Here are the gap between filled and empty levels and defect formation energy I calculated for 9 point defects in crystals that contain zirconium, using PBEsol as implemented in Quantum ESPRESSO 7.5.

| crystal | crystal structure | defect | gap between filled and empty levels (eV) | defect formation energy (eV) |
|---|---|---|---|---|
| Zr3GeO8 | Cmmm | Zr vacancy (site 1 of 2), cell of 23 atoms | 0.32 | 15.974 |
| ZrTiO4 | Pnc2 | Ti vacancy, cell of 23 atoms | 0.00 | 15.774 |
| Zr2HfTiO8 | I-4 | O vacancy (4-fold site), cell of 23 atoms | 0.55 | 5.688 |
| ZrTaS4 | – | S-on-Ta antisite, sheet, cell of 36 atoms | 0.00 | 4.524 |
| ZrSiC2 | R3m | C-on-Zr antisite, +3.6% biaxial strain in the (0001) plane, cell of 28 atoms | 0.22 | 4.473 |
| Ba2ZrSnO6 | I4/m | Zr-on-Ba antisite, cell of 30 atoms | 1.66 | 2.114 |
| ZrTi2GeO8 | Cm | Ti interstitial, cell of 37 atoms | 0.22 | 0.363 |
| ZrHfO4 | P2_1 | Zr-on-Hf antisite, cell of 24 atoms | 3.98 | 0.348 |
| ZrS2 | P2_1/c | Cu interstitial, cell of 25 atoms | 0.00 | 0.227 |

Sorting the table by defect formation energy does not bring the gap between filled and empty levels into any recognisable order.